The table below lists the maximum gap near the Fermi level and substitution energy of 10 calcium-doped crystals, all calculated with PBEsol in VASP.

| crystal | crystal structure | defect | max. gap near the Fermi level (eV) | substitution energy (eV) |
|---|---|---|---|---|
| NaHF2 | R-3m | Ca-doped, cell of 32 atoms | 6.4 | 0.391 |
| Mg3B2O6 | Pnnm | Ca-doped, cell of 44 atoms | 5.1 | -0.152 |
| Sr2ZrHfO6 | I4/m | Ca-doped, cell of 30 atoms | 3.9 | 0.299 |
| YNbO4 | P2/c | Ca-doped, cell of 24 atoms | 3.5 | 4.093 |
| BaZrO3 | cubic perovskite | Ca-doped, cell of 35 atoms | 3.2 | 0.790 |
| Sr2ZrTiO6 | I4/m | Ca-doped, cell of 30 atoms | 2.7 | 0.262 |
| BaTiO3 | P4mm | Ca-doped, cell of 40 atoms | 1.9 | 0.299 |
| NaLiAg2Cl4 | Pmm2 | Ca-doped, cell of 32 atoms | 1.7 | -0.472 |
| NiO | R-3m | Ca-doped, cell of 28 atoms | 0.6 | -4.514 |
| Cu10Hg2Sb4S13 | I-42m | Ca-doped, cell of 29 atoms | 0.3 | -2.765 |

Of all the crystals in the table, Ca-doped YNbO4 has the highest substitution energy, 4.093 eV, and Ca-doped NiO the lowest, -4.514 eV. There is a tendency for the maximum gap near the Fermi level and the substitution energy to rise together: crystals with a larger maximum gap near the Fermi level usually have a higher substitution energy. Ca-doped Mg3B2O6 and Ca-doped BaZrO3 go against the tendency. Although the maximum gap near the Fermi level of Ca-doped Mg3B2O6 is larger (5.1 eV versus 3.2 eV), its substitution energy is lower than that of Ca-doped BaZrO3 (-0.152 eV versus 0.790 eV).